Table of maximum atomic spin moment and band gap for crystals that contain hafnium

I ran PBEsol+U calculations in VASP 6.6.1 for 7 crystals that contain hafnium, and the table collects the resulting maximum atomic spin moment and band gap. The atomic positions and cell shapes were taken from a prior PBE relaxation. The average atomic mass is just a consequence of the composition, so it is not an output of the calculations.

| crystal | structure | max. spin moment of an atom (μB) | mean atomic mass (u) | band gap (eV) |
|---|---|---|---|---|
| Hf2TiTaO8 | P-4m2 | 0.705 | 59.5 | 0.000 |
| ZrHfTiVO8 | Cmm2 | 1.024 | 41.4 | 1.628 |
| HfVO4 | I4_1md | 1.033 | 48.9 | 0.810 |
| HfV3O8 | P2/m | 1.096 | 38.3 | 1.101 |
| HfTiV2O8 | Cmm2 | 1.098 | 38.0 | 0.319 |
| HfTiNi2O6 | R3 | 1.793 | 44.0 | 3.175 |
| HfNiO3 | R-3 | 1.801 | 57.0 | 3.631 |

The band gap and the maximum atomic spin moment broadly move together here. A larger band gap usually means a larger maximum atomic spin moment, though not in every case. ZrHfTiVO8 goes against this. Its band gap is larger than that of HfTiV2O8 (1.628 eV against 0.319 eV), yet its maximum atomic spin moment is smaller (1.024 μB against 1.098 μB). HfNiO3 has the largest maximum atomic spin moment, at 1.801 μB, while Hf2TiTaO8 has the smallest, at 0.705 μB.